Calculated Fermi velocity and density of states near the Fermi level of crystals of two elements

Using GPAW 26.7.0, the Fermi velocity and density of states near the Fermi level of 15 crystals of two elements were calculated with RPBE. The results are tabulated below. Before these calculations, the structures were relaxed with PBEsol. The mean atomic mass is not a calculated result. It follows directly from the chemical formula.

```
crystal   structure  mean Fermi velocity (×10⁵ m/s)  mean atomic mass (u)  DOS within 0.2 eV of the Fermi level (states/eV per atom)
CeTe      rock salt                            0.95                   134                                                      3.934
ZrNb3          P2/m                            3.50                    92                                                      1.520
AlCo3    Cu3Au type                            1.68                    51                                                      1.491
CoCu        WC type                            3.38                    61                                                      0.949
FeCo      CsCl type                            3.92                    57                                                      0.809
CuPt           Pmmn                            3.64                   129                                                      0.768
CrAl2        P6/mmm                            2.57                    35                                                      0.707
Ag2O      CdI2 type                            3.81                    77                                                      0.633
NbMo         P2_1/m                            6.48                    94                                                      0.627
WP           I4_1md                            4.77                   107                                                      0.528
MoB2         P6/mmm                            6.49                    39                                                      0.489
PdBi      NiAs type                            8.64                   158                                                      0.472
ZnTe      rock salt                            6.47                    96                                                      0.472
NiGe      NiAs type                            6.89                    66                                                      0.467
NbC       rock salt                            8.22                    52                                                      0.360
```

Of the listed crystals, CeTe has the highest density of states near the Fermi level, at 3.934 states/eV per atom, and NbC the lowest, at 0.360 states/eV per atom. In general, the density of states near the Fermi level is lower where the Fermi velocity is higher. Not all crystals follow this pattern. For ZrNb3, the Fermi velocity is 3.50 ×10⁵ m/s and thus higher than the 2.57 ×10⁵ m/s of CrAl2, while the density of states near the Fermi level of ZrNb3 (1.520 states/eV per atom) is higher than that of CrAl2 (0.707 states/eV per atom).